## Crystals with the half-Heusler structure compared by elastic constant C44, minimum optical phonon frequency and lattice parameter a

Each row of the table is one of 8 crystals with the half-Heusler structure, and the columns give the elastic constant C44, minimum optical phonon frequency and lattice parameter a. These values were obtained by calculation with SevenNet-l3i5 in SevenNet.

```
crystal  C44 (GPa)  min. optical phonon at Γ (cm⁻¹)   a (Å)
TaFeSb          51                            125.7  5.9566
NbCoSi          28                            216.6  5.6648
NiRuSi           8                            233.6  5.4725
TiNiGe          51                            234.1  5.6255
VRuSi           46                            278.2  5.6870
ThNiSn          22                            119.5  6.5706
RuMoSi          37                            207.5  5.7789
HfCoSi          50                            200.3  5.7925
```

As a rough rule, crystals with a larger lattice parameter a tend to have a lower minimum optical phonon frequency. Not every pair follows this rule. VRuSi has a larger lattice parameter a than NiRuSi (5.6870 Å against 5.4725 Å), yet its minimum optical phonon frequency is higher: 278.2 cm⁻¹ against 233.6 cm⁻¹. Scanning the minimum optical phonon frequency column, you will find the largest value for VRuSi, at 278.2 cm⁻¹, and the smallest for ThNiSn, at 119.5 cm⁻¹. Group the crystals by whether they contain silicon. The 5 that do have a mean minimum optical phonon frequency of 227.2 cm⁻¹, the others one of 159.8 cm⁻¹.